Table of distance to the site's neighbours and change in volume per atom for point defects in crystals that contain mercury

Each row holds one of 19 point defects in crystals that contain mercury. The columns give the distance to the site's neighbours and change in volume per atom, calculated with PBEsol in VASP.

```json
[
  {"crystal": "Hg", "crystal structure": "P6/mmm", "defect": "Mg-doped, cell of 27 atoms", "mean distance to neighbours (Å)": 3.162, "change in volume (%)": -1.502},
  {"crystal": "CaHgBi", "crystal structure": "half-Heusler", "defect": "Mg-doped, cell of 24 atoms", "mean distance to neighbours (Å)": 3.120, "change in volume (%)": 0.154},
  {"crystal": "Li3Mg3Hg2", "crystal structure": "P-6m2", "defect": "Cu-doped, cell of 24 atoms", "mean distance to neighbours (Å)": 2.906, "change in volume (%)": -1.842},
  {"crystal": "Zn4Hg2TeSe5", "crystal structure": "P3m1", "defect": "25% Tl", "mean distance to neighbours (Å)": 2.868, "change in volume (%)": 1.547},
  {"crystal": "Cd3Hg3SeS5", "crystal structure": "P3m1", "defect": "6.67% Bi", "mean distance to neighbours (Å)": 2.797, "change in volume (%)": 2.264},
  {"crystal": "KHgSb", "crystal structure": "P6_3/mmc", "defect": "25% Se", "mean distance to neighbours (Å)": 2.786, "change in volume (%)": -3.545},
  {"crystal": "CaHfCu7Hg3", "crystal structure": "Pm", "defect": "14.3% Ag", "mean distance to neighbours (Å)": 2.780, "change in volume (%)": 3.445},
  {"crystal": "CdHgTeSe", "crystal structure": "Pmm2", "defect": "25% Sb", "mean distance to neighbours (Å)": 2.732, "change in volume (%)": -0.559},
  {"crystal": "Hg4TeS3", "crystal structure": "P-4m2", "defect": "25% Bi", "mean distance to neighbours (Å)": 2.699, "change in volume (%)": 7.551},
  {"crystal": "CdHg2Te3", "crystal structure": "Imm2", "defect": "Ga-doped, cell of 30 atoms", "mean distance to neighbours (Å)": 2.684, "change in volume (%)": -0.431},
  {"crystal": "MgHgTeSe", "crystal structure": "P3m1", "defect": "11.1% Al", "mean distance to neighbours (Å)": 2.584, "change in volume (%)": 0.098},
  {"crystal": "CdHg4S5", "crystal structure": "Imm2", "defect": "20% As", "mean distance to neighbours (Å)": 2.584, "change in volume (%)": 1.475},
  {"crystal": "Hg4Te3Se", "crystal structure": "P-43m", "defect": "As-doped, cell of 32 atoms", "mean distance to neighbours (Å)": 2.571, "change in volume (%)": -0.675},
  {"crystal": "CdHgTeS", "crystal structure": "R3m", "defect": "As-doped, cell of 28 atoms", "mean distance to neighbours (Å)": 2.557, "change in volume (%)": -1.836},
  {"crystal": "CdHgSeS", "crystal structure": "R3m", "defect": "Au-doped, cell of 28 atoms", "mean distance to neighbours (Å)": 2.516, "change in volume (%)": -0.942},
  {"crystal": "HgGeSb2", "crystal structure": "R3m", "defect": "7.14% Si", "mean distance to neighbours (Å)": 2.492, "change in volume (%)": -2.774},
  {"crystal": "CdHg5SeS5", "crystal structure": "P3m1", "defect": "P-doped, cell of 36 atoms", "mean distance to neighbours (Å)": 2.445, "change in volume (%)": -0.147},
  {"crystal": "Zn2HgS3", "crystal structure": "P3m1", "defect": "P-doped, cell of 36 atoms", "mean distance to neighbours (Å)": 2.391, "change in volume (%)": -0.102},
  {"crystal": "Ba2CuHgO4", "crystal structure": "P4/mmm", "defect": "Li-doped, cell of 32 atoms", "mean distance to neighbours (Å)": 2.020, "change in volume (%)": -0.334}
]
```

The change in volume per atom ranges from -3.545 % for KHgSb with 25% Se to 7.551 % for Hg4TeS3 with 25% Bi. The change in volume per atom and the distance to the site's neighbours show no clear relation in this table.